## Volume per atom and formation energy computed for crystals that contain cobalt

The table below lists the volume per atom and formation energy of 12 crystals that contain cobalt, calculated with PBE+U in VASP.

| crystal | volume per atom (Å³) | formation energy (eV/atom) |
|---|---|---|
| LiAl2Co3O8 (R3m) | 9.16 | −2.22 |
| CoCu2SiO4 (Pmn2_1) | 11.56 | −1.66 |
| Li2CoSi2O6 (C2/c) | 11.87 | −2.68 |
| EuCo8P5 (Pmmn) | 12.27 | −0.68 |
| CaCoP2O7 (P-1) | 12.28 | −2.74 |
| Na2Co2C2O7 (Cc) | 13.00 | −1.77 |
| Co2NiBi6O18 (P321) | 13.12 | −1.31 |
| Na2MnCoO3 (P2_12_12_1) | 13.69 | −1.61 |
| SrCoAsO5 (C2) | 14.66 | −2.08 |
| Ba5Cr3Co2O14 (P1) | 14.84 | −2.44 |
| KCdCoF6 (Imma) | 15.41 | −2.52 |
| Eu2CoSn2O7 (P-42_1m) | 17.13 | −2.25 |

Among the crystals considered, Eu2CoSn2O7 has the largest volume per atom (17.13 Å³) and LiAl2Co3O8 the smallest (9.16 Å³). In the present data, the volume per atom gives no reliable indication of the formation energy. Although EuCo8P5 and CaCoP2O7 have nearly the same volume per atom (12.27 Å³ and 12.28 Å³), their formation energy differs markedly (−0.68 eV/atom and −2.74 eV/atom). Calculations of this kind do not establish whether all of these crystals can be made, and some of them exist only on paper.